Calculated maximum atomic spin moment, volume per atom, density and formation energy for crystals of space group P4/mmm that contain nitrogen

Listed here are 6 crystals of space group P4/mmm that contain nitrogen and their maximum atomic spin moment, volume per atom, density and formation energy, each value calculated by VASP 6.6.1 with PBE.

```
crystal   max. spin moment of an atom (μB)  volume per atom (Å³)  density (g/cm³)  formation energy (eV/atom)
Fe2Rh2N                                2.7                 11.99              9.2                       0.048
Mn6Co2CN                               2.6                 11.25              7.0                      −0.004
Cd2Fe6CN                               2.2                 11.89              8.2                       0.071
SrMnNO2                                2.2                 11.51              5.4                      −1.469
VRuN2                                  0.8                  9.45              7.9                      −0.050
VMoN2                                  0.8                  9.58              7.6                      −0.504
```

A larger maximum atomic spin moment generally goes with a larger volume per atom here, though not in every case. One exception: the maximum atomic spin moment of Mn6Co2CN is larger than that of Cd2Fe6CN, 2.6 μB against 2.2 μB, yet its volume per atom, 11.25 Å³, is smaller than 11.89 Å³.